## Computed values for films with (110) faces: ionisation energy, electron affinity and minimum direct gap

This table lists the ionisation energy, electron affinity and minimum direct gap of 6 films with (110) faces. All values were calculated with PBE+D3 in GPAW. A note on structures. These were relaxed with r2SCAN before the calculations here.

```
crystal       crystal structure    film  ionisation energy (eV)  electron affinity (eV)  minimum direct gap (eV)
InAs(110)           zinc blende   6.4 Å                     4.8                    4.30                    0.967
MgSnAs2(110)              I-42d   8.6 Å                     5.1                    4.25                    1.076
AgGaS2(110)               I-42d   6.1 Å                     6.0                    3.96                    2.047
SiGeO4(110)              C222_1  14.9 Å                     8.2                    3.87                    4.356
SiO2(110)                rutile  14.8 Å                     7.7                    3.85                    3.897
AlN(110)            zinc blende   9.3 Å                     5.6                    2.95                    2.946
```

There is a trend here. As the minimum direct gap goes up, the ionisation energy tends to go up too. Expect some exceptions. The trend does not hold for every pair. Compare AlN(110) with AgGaS2(110). The minimum direct gap of AlN(110) is 2.946 eV, that of AgGaS2(110) is 2.047 eV. But the ionisation energy of AlN(110) is lower, at 5.6 eV against 6.0 eV. In this set, SiGeO4(110) has the largest minimum direct gap: 4.356 eV. InAs(110) lies at the other end, with 0.967 eV.